# Crystals of space group P-3m1 that contain carbon: lattice parameter a, density of states near the Fermi level, c-axis Drude plasma energy and Fermi velocity

The table lists lattice parameter a, density of states near the Fermi level, c-axis Drude plasma energy and Fermi velocity for 12 crystals of space group P-3m1 that contain carbon, calculated with PBEsol in VASP.

```
crystal   a (Å)  DOS within 0.2 eV of the Fermi level (states/eV per atom)  c-axis Drude plasma energy (eV)  mean Fermi velocity (×10⁵ m/s)
Sc2C     3.2907                                                      0.898                              1.8                           2.167
Nb2C     3.1081                                                      0.477                              3.3                           2.899
TiMoC2   3.0095                                                      0.508                              3.6                           3.069
VMoC2    2.8678                                                      0.720                              5.0                           3.116
Zr2PC    3.4149                                                      0.585                              3.6                           3.183
TaVC2    3.0110                                                      0.564                              5.0                           3.391
TaMoC2   2.9759                                                      0.564                              4.8                           3.942
Hf2CO    3.1518                                                      0.240                              4.5                           4.227
TiNbC2   3.0750                                                      0.364                              4.1                           4.768
ZrNbC2   3.1959                                                      0.355                              5.0                           5.027
Zr2BC    3.4511                                                      0.412                              6.5                           5.163
Hf2CN    3.1637                                                      0.291                              5.8                           5.506
```

Where the Fermi velocity is higher, the c-axis Drude plasma energy is mostly higher as well. Compared with VMoC2, TiNbC2 has the higher Fermi velocity (4.768 ×10⁵ m/s against 3.116 ×10⁵ m/s), yet its c-axis Drude plasma energy of 4.1 eV is lower than the 5.0 eV of VMoC2.